# Crystals that contain barium compared by net spin moments per atom

Calculated with r2SCAN in GPAW 26.7.0, the net spin moments per atom of 17 crystals that contain barium are collected in the table below. All geometries come from an earlier relaxation with PBEsol. Unlike the other columns, the mean atomic mass is taken from the formula rather than calculated.

```
crystal     structure  mean atomic mass (u)  net moment per atom (μB)
BaLaFe2O6       Fm-3m                    48                     0.809
BaMnO3         P6_3mc                    48                     0.600
BaMnO3       P6_3/mmc                    48                     0.600
BaMnO3           R-3m                    48                     0.600
BaYFeCuO5        P4mm                    47                     0.532
Ba2NbFeO6      P4/mmm                    52                     0.471
BaYMnCuO5        P4mm                    47                     0.416
Ba2SrRuS6         R-3                    66                     0.394
BaSrFeCuO6      F-43m                    44                     0.319
Ba3Mn2Se8        R-3m                    89                     0.310
Ba3Mn2O8         R-3m                    50                     0.308
Ba2SrRuSe6        R-3                    94                     0.282
Ba2SrRuO6         R-3                    56                     0.200
Ba2TaRuO6       Fm-3m                    65                     0.100
BaTiFe2O6          R3                    39                     0.000
BaHfFe2O6          R3                    52                     0.000
BaZrFe2O6          R3                    44                     0.000
```

Along the series Ba2SrRuO6 0.200 μB, Ba2SrRuS6 0.394 μB, Ba2SrRuSe6 0.282 μB, one element moves down its group, but the net spin moment per atom neither rises nor falls all the way. Net spin moment per atom and mean atomic mass do not appear to be related in any clear way here. Similar net spin moment per atom does not guarantee similar mean atomic mass: Ba3Mn2Se8 (0.310 μB, 89 u) and Ba3Mn2O8 (0.308 μB, 50 u) are a case in point.